## Table of maximum shift of a host atom, outward shift of the neighbours and defect formation energy for point defects in crystals that contain tin

The following table contains the calculated maximum shift of a host atom, outward shift of the neighbours and defect formation energy for 7 point defects in crystals that contain tin. All values were obtained with PBEsol in GPAW.

| crystal | crystal structure | defect | max. shift of a host atom (Å) | mean outward shift of neighbours (Å) | defect formation energy (eV) |
|---|---|---|---|---|---|
| CdSnO3 | R32 | Sn-on-Cd antisite, cell of 30 atoms | 0.25 | -0.135 | 0.38 |
| SiGe3Sn2N8 | Pm | Si-on-Ge antisite (site 1 of 3), cell of 28 atoms | 0.19 | -0.096 | -2.50 |
| Si5Ge3Sn2 | Cm | Si-on-Sn antisite (next to 2 Ge and 2 Si), cell of 30 atoms | 0.18 | -0.174 | -0.13 |
| Si4SnC5 | R3m | C vacancy (site 5 of 5), cell of 39 atoms | 0.14 | 0.026 | 3.36 |
| Ca2Ge2Sn | P4/mbm | Ca vacancy, cell of 29 atoms | 0.07 | -0.025 | 2.97 |
| Li2AgSn | Heusler | Ag-on-Sn antisite, cell of 32 atoms | 0.06 | -0.061 | 0.38 |
| Si4Ge7Sn | P3m1 | Ge-on-Si antisite (site 1 of 4), cell of 36 atoms | 0.04 | 0.042 | -0.07 |

The maximum shift of a host atom tended to be smaller where the outward shift of the neighbours was larger, with some exceptions. An exception was the C vacancy in Si4SnC5, whose outward shift of the neighbours of 0.026 Å exceeded the -0.061 Å of the Ag-on-Sn antisite in Li2AgSn, while its maximum shift of a host atom of 0.14 Å was larger than the 0.06 Å of the Ag-on-Sn antisite in Li2AgSn. The maximum shift of a host atom ranged from 0.04 Å for the Ge-on-Si antisite in Si4Ge7Sn to 0.25 Å for the Sn-on-Cd antisite in CdSnO3. Only neutral defects were considered, with energies referenced to exchange of atoms with the pure elements.